# Progress table: work function, density of states near the Fermi level and surface energy of films that contain tantalum

Below are the work function, density of states near the Fermi level and surface energy for 11 films that contain tantalum. I obtained every value from PBE calculations run in VASP.

| crystal | crystal structure | film | work function (eV) | DOS within 0.2 eV of the Fermi level (states/eV per atom) | surface energy (J/m²) |
|---|---|---|---|---|---|
| Ta2VC3(001) | Immm | 14.0 Å | 4.022 | 0.6 | 3.43 |
| Ta2WCN2(010) | Amm2 | 9.2 Å | 4.441 | 0.6 | 3.20 |
| TaNb2C3(10-10) | P-3m1 | 8.2 Å | 4.088 | 0.4 | 3.08 |
| Ta2Co(101) | I4/mcm | 9.7 Å | 4.273 | 1.1 | 2.78 |
| TaNbCN(010) | Cm | 9.0 Å | 4.163 | 0.6 | 2.70 |
| Ta2AsP(100) | Imm2 | 5.1 Å | 4.669 | 0.6 | 2.39 |
| Ta2C(001) | Fd-3m | 6.6 Å | 4.104 | 0.7 | 2.30 |
| TiTaRu2(110) | P4/mmm | 4.4 Å | 4.296 | 0.8 | 2.17 |
| TiTaSi4(110) | C2/m | 3.4 Å | 3.913 | 0.9 | 1.94 |
| Ta2Ga3(100) | P4/m | 16.0 Å | 4.202 | 0.5 | 1.47 |
| HfTa2NbO8(010) | Imm2 | 7.0 Å | 4.358 | 0.3 | 0.72 |

The values of work function do not follow the surface energy in any obvious way.